**Elastic constant C11, elastic constant C12 and mean nearest-neighbour distance for a set of crystals with the antifluorite structure**

For 11 crystals with the antifluorite structure, the elastic constant C11, elastic constant C12 and mean nearest-neighbour distance were calculated with PBEsol using the unnamed code, and the results are collected in the table below.

| crystal | C11 (GPa) | C12 (GPa) | mean nearest-neighbour distance (Å) |
|---|---|---|---|
| Ca2Ge | 83 | 14.5 | 3.08 |
| Zn2Ge | 85 | 65.5 | 2.57 |
| Zn2Au | 94 | 95.8 | 2.59 |
| In2Au | 96 | 58.6 | 2.83 |
| Ga2Au | 102 | 79.0 | 2.64 |
| Mg2Ge | 112 | 22.6 | 2.76 |
| In2Pd | 125 | 74.2 | 2.75 |
| In2Rh | 150 | 87.5 | 2.72 |
| Ga2Pt | 150 | 118.8 | 2.56 |
| Al2Au | 154 | 96.0 | 2.60 |
| Ir2Sb | 323 | 168.8 | 2.60 |

- The elastic constant C12 and the mean nearest-neighbour distance tend to move in opposite directions: crystals with a higher elastic constant C12 mostly show a smaller mean nearest-neighbour distance.
- In2Rh departs from this tendency: its elastic constant C12 is higher than that of Zn2Ge (87.5 GPa against 65.5 GPa), yet its mean nearest-neighbour distance is larger (2.72 Å against 2.57 Å).
- Among these crystals, the mean nearest-neighbour distance is largest for Ca2Ge (3.08 Å) and smallest for Ga2Pt (2.56 Å).